# Crystals that contain tellurium: density, minimum optical phonon frequency and maximum zone-centre phonon frequency without LO shift

These 20 crystals that contain tellurium are listed with their density, minimum optical phonon frequency and maximum zone-centre phonon frequency without LO shift, which we calculated with MACE-MPA-0 in MACE 0.3.16. Mean atomic mass is read off the composition, so it is not a result of the runs.

```
crystal             density (g/cm³)  mean atomic mass (u)  min. optical phonon at Γ (cm⁻¹)  max. phonon at Γ, no LO shift (cm⁻¹)
MoTeSeO9 (Amm2)                4.55                    37                             -345                                 810.4
Ca6As2TeC (P4/mmm)             2.79                    53                             -185                                 310.4
Al3CuP2Te2 (P-4m2)             3.96                    58                               49                                 378.0
CaZn2TeS2 (Imm2)               3.74                    60                               28                                 280.1
TiCdTeO2 (P4/mmm)              5.89                    64                             -337                                 354.0
NaGaTeSe (P4mm)                5.13                    75                              -50                                 135.5
MgFeTe2 (P-4m2)                4.44                    84                               55                                 246.1
CaZn3Te4 (Amm2)                4.43                    93                               15                                 214.8
MnZn2Te3 (Imm2)                5.12                    95                               52                                 181.1
CsLiTe2 (P6_3/mmc)             3.86                    99                              -28                                 203.4
Mn2ZnCdTe4 (Pm)                5.00                   100                               29                                 178.8
Zn3HgTe2Se2 (Pm)               5.96                   101                               31                                 193.6
Ga2In2Te3Se (Pmm2)             6.29                   104                              -90                                 119.0
Sn4Te2SeS (P2/m)               5.92                   105                              -50                                 141.9
ZnHgTeS (P-4m2)                6.28                   106                               15                                 247.8
Zr2AlBiTe2 (P-4m2)             7.80                   112                               69                                 233.1
GaIn3Te4 (I422)                5.90                   116                              -31                                 180.9
Sn3Te2 (P2_1/m)                6.08                   122                               14                                 116.4
BaCd3Te4 (Pm-3m)               6.10                   123                              -54                                 158.4
Hg2TeSe (P-4m2)                7.41                   152                               21                                 128.3
```

Zr2AlBiTe2 has the highest density in the table, 7.80 g/cm³, while Ca6As2TeC has the lowest, 2.79 g/cm³. As the mean atomic mass goes up, the density mostly goes up with it. The trend fails for CsLiTe2 and TiCdTeO2. CsLiTe2 leads in mean atomic mass, 99 u to 64 u, and yet its density of 3.86 g/cm³ is lower than the 5.89 g/cm³ of TiCdTeO2. CsLiTe2 is less dense than TiCdTeO2 despite its heavier atoms because they take up more room, 42.4 Å³ per atom against 18.0 Å³. Density is mean atomic mass divided by volume per atom, so the larger volume explains it. Split the table: the 3 crystals that contain calcium average 3.65 g/cm³ in density, the remaining ones 5.63 g/cm³.

We write imaginary phonon frequencies as negative numbers in this table. So a negative entry says the structure is not stable in the form shown.